Gap between filled and empty levels, change in volume per atom and distance to the site's neighbours of point defects in crystals that contain strontium

All values in the table are calculated results: the gap between filled and empty levels, change in volume per atom and distance to the site's neighbours of 8 point defects in crystals that contain strontium, obtained with PBE in GPAW 26.7.0.

```
crystal       crystal structure                      defect  gap between filled and empty levels (eV)  change in volume (%)  mean distance to neighbours (Å)
SrAlGaTe4                  I222  La-doped, cell of 28 atoms                                     0.000                 -1.80                           3.4182
SrIn2P2                P6_3/mmc  Ba-doped, cell of 30 atoms                                     0.158                  1.20                           3.1655
SrI2                       Pnma  Br-doped, cell of 24 atoms                                     3.828                 -0.85                           3.1363
SrZn2As2                  P-3m1  Te-doped, cell of 30 atoms                                     0.000                  2.77                           2.8574
SrTiO3         cubic perovskite  Pb-doped, cell of 35 atoms                                     1.871                  0.30                           2.8117
Ba3Sr3Pb2O2               P-4m2                    16.7% Ca                                     0.000                 -1.09                           2.5243
BaSr2MgGe2O8              P-3m1   P-doped, cell of 28 atoms                                     0.000                  4.39                           2.2005
BaSrTi2O6                  P4mm  Hf-doped, cell of 30 atoms                                     1.879                  2.01                           2.0837
```

The gap between filled and empty levels is almost the same for Pb-doped SrTiO3 (1.871 eV) and Hf-doped BaSrTi2O6 (1.879 eV), while the distance to the site's neighbours differs clearly: 2.8117 Å against 2.0837 Å. We looked for a link between the gap between filled and empty levels and the distance to the site's neighbours, but in this table there is no clear one.